The table below lists the density and band gap of 19 crystals of space group Pm that contain oxygen, all calculated with LDA in SIESTA.

| crystal | density (g/cm³) | band gap (eV) |
|---|---|---|
| MgBe3O4 | 3.044 | 5.63 |
| K8Si3SnO12 | 3.477 | 3.18 |
| Li4Cd2SiGeO8 | 4.586 | 2.67 |
| K8SiSn3O12 | 3.907 | 2.37 |
| Be3CdO4 | 4.643 | 1.87 |
| HfTi2SiO8 | 5.951 | 1.70 |
| Ta3NbO10 | 7.005 | 1.63 |
| TaNbO5 | 6.210 | 1.60 |
| MgZn3O4 | 5.125 | 1.51 |
| Mg2ZnCdO4 | 4.796 | 1.48 |
| Mg2Zn4Ga3InO12 | 5.517 | 1.07 |
| TaVO5 | 6.326 | 0.59 |
| WSnO5 | 7.017 | 0.27 |
| HfWO5 | 7.990 | 0.00 |
| HfTiNbWO8 | 7.823 | 0.00 |
| TaV2BiO10 | 5.813 | 0.00 |
| Ti2NbWO8 | 6.503 | 0.00 |
| HfMoO5 | 6.468 | 0.00 |
| ZrNb2Pb3O9 | 8.653 | 0.00 |

Broadly speaking, the crystals with a larger band gap are those with a lower density, though the link is a tendency rather than a rule. A case that runs against it is Ta3NbO10, whose band gap of 1.63 eV exceeds the 0.00 eV of TaV2BiO10, while its density of 7.005 g/cm³ is higher than the value for TaV2BiO10, 5.813 g/cm³. The 4 crystals that contain tungsten have a mean band gap of 0.07 eV, while the others average 1.69 eV. As a rule, LDA gives band gaps that are smaller than those found by measurement.